## Results for crystals that contain magnesium: mean nearest-neighbour distance and band gap

Using CP2K with PBE+D3(BJ), we obtained the mean nearest-neighbour distance and band gap of 15 crystals that contain magnesium, listed in the table below. Unlike the other columns, the mean atomic mass comes from the formula and not from the calculations.

| crystal | structure | mean nearest-neighbour distance (Å) | mean atomic mass (u) | band gap (eV) |
|---|---|---|---|---|
| Mg2SiO4 | spinel | 1.7919 | 20 | 4.90 |
| MgSiN2 | Pna2_1 | 1.8281 | 20 | 4.09 |
| Mg4CdO5 | I4/m | 2.0929 | 29 | 2.15 |
| Mg4CuO5 | I4/m | 2.1089 | 24 | 0.00 |
| Mg2Cd3O5 | I-4m2 | 2.1090 | 47 | 0.44 |
| Sr2CaMgF8 | I4/mmm | 2.3293 | 33 | 6.17 |
| MgSiAsP | R3m | 2.3533 | 40 | 0.00 |
| Mg2SeS | R3m | 2.4906 | 40 | 2.53 |
| MgCdGe2As4 | I-4 | 2.4987 | 73 | 0.19 |
| Na4MgTe2Cl2 | I4/mmm | 2.7595 | 49 | 0.69 |
| MgAl2 | I4/mmm | 2.8462 | 26 | 0.00 |
| MgAg | CsCl type | 2.8476 | 66 | 0.00 |
| Mg2Sn | antifluorite | 2.9162 | 56 | 0.00 |
| Mg2SnTe3 | Immm | 2.9921 | 92 | 0.00 |
| LaMg | CsCl type | 3.4133 | 82 | 0.00 |

At the top of the mean nearest-neighbour distance range stands LaMg with 3.4133 Å. At the bottom stands Mg2SiO4 with 1.7919 Å. The table shows a tendency for the mean atomic mass to rise along with the mean nearest-neighbour distance.

MgAl2 and Mg2Cd3O5 go against this tendency. MgAl2 has the larger mean nearest-neighbour distance (2.8462 Å against 2.1090 Å), yet its mean atomic mass, 26 u, is lower than that of Mg2Cd3O5, 47 u. For Mg2SeS the mean nearest-neighbour distance is 2.4906 Å and the mean atomic mass 40 u. For MgCdGe2As4 the values are 2.4987 Å and 73 u, close in the first and clearly different in the second.